Crystals of space group P-4m2 that contain antimony: lattice parameter c, electron mean free path at 300 K, density and c-axis Drude plasma energy

We report the lattice parameter c, electron mean free path at 300 K, density and c-axis Drude plasma energy of 6 crystals of space group P-4m2 that contain antimony. The values were obtained from r2SCAN calculations in the unnamed code.

| crystal | c (Å) | electron mean free path at 300 K (nm) | density (g/cm³) | c-axis Drude plasma energy (eV) |
|---|---|---|---|---|
| Zr2PdSb3 | 8.652 | 5.51 | 8.031 | 1.486 |
| Zr2CuSb3 | 8.632 | 5.91 | 7.628 | 1.729 |
| Zr2GaSb3 | 8.769 | 8.07 | 7.558 | 1.738 |
| Zr2AlSb3 | 8.786 | 8.31 | 6.999 | 1.564 |
| In2Ni2SnSb | 6.199 | 10.42 | 8.161 | 4.116 |
| In2Cu2SnSb | 6.361 | 11.61 | 7.580 | 6.712 |

Of all crystals listed, In2Cu2SnSb has the highest c-axis Drude plasma energy (6.712 eV), while Zr2PdSb3 has the lowest c-axis Drude plasma energy (1.486 eV). Crystals with a higher c-axis Drude plasma energy tend to have a longer electron mean free path at 300 K as well. The tendency does not hold for Zr2CuSb3 and Zr2AlSb3. Although Zr2CuSb3 has a higher c-axis Drude plasma energy, 1.729 eV compared with 1.564 eV, its electron mean free path at 300 K of 5.91 nm is shorter than the 8.31 nm of Zr2AlSb3.